Films with (001) faces, calculated work function and mean nearest-neighbour distance

For 11 films with (001) faces, we calculated the work function and mean nearest-neighbour distance with PBEsol, using GPAW 26.7.0. The results are collected in the table below.

<table>
<tr><th>crystal</th><th>crystal structure</th><th>film</th><th>work function (eV)</th><th>mean nearest-neighbour distance (Å)</th></tr>
<tr><td>MnP(001)</td><td>Pnma</td><td>11.6 Å</td><td>4.96</td><td>2.2540</td></tr>
<tr><td>VW2Si6(001)</td><td>Immm</td><td>4.8 Å</td><td>4.96</td><td>2.5263</td></tr>
<tr><td>NiCu(001)</td><td>P4/nmm</td><td>14.1 Å</td><td>4.74</td><td>2.4535</td></tr>
<tr><td>TaGe2(001)</td><td>Fddd</td><td>11.1 Å</td><td>4.50</td><td>2.5945</td></tr>
<tr><td>MoSi2(001)</td><td>I4/mmm</td><td>15.7 Å</td><td>4.49</td><td>2.5589</td></tr>
<tr><td>Ru2W4Mo3(001)</td><td>–</td><td>14 Å, Ru at the surface</td><td>4.47</td><td>2.6317</td></tr>
<tr><td>ZnAl3Ga(001)</td><td>–</td><td>12 Å, Zn at the surface</td><td>4.37</td><td>2.6899</td></tr>
<tr><td>GaAu(001)</td><td>Pnma</td><td>9.5 Å</td><td>4.29</td><td>2.6084</td></tr>
<tr><td>SnSb(001)</td><td>–</td><td>9 Å, Sn at the surface</td><td>4.28</td><td>2.9720</td></tr>
<tr><td>Zn3CdPt2(001)</td><td>–</td><td>7 Å, Cd at the surface</td><td>4.26</td><td>2.5276</td></tr>
<tr><td>Sr5Si8Pb2(001)</td><td>–</td><td>8 Å, Pb at the surface</td><td>3.70</td><td>2.6802</td></tr>
</table>

As a rule, the work function tends to be smaller where the mean nearest-neighbour distance is larger. Against the tendency, the work function of Ru2W4Mo3(001) is larger than that of Zn3CdPt2(001) (4.47 eV against 4.26 eV), even though Ru2W4Mo3(001) has the larger mean nearest-neighbour distance (2.6317 Å against 2.5276 Å).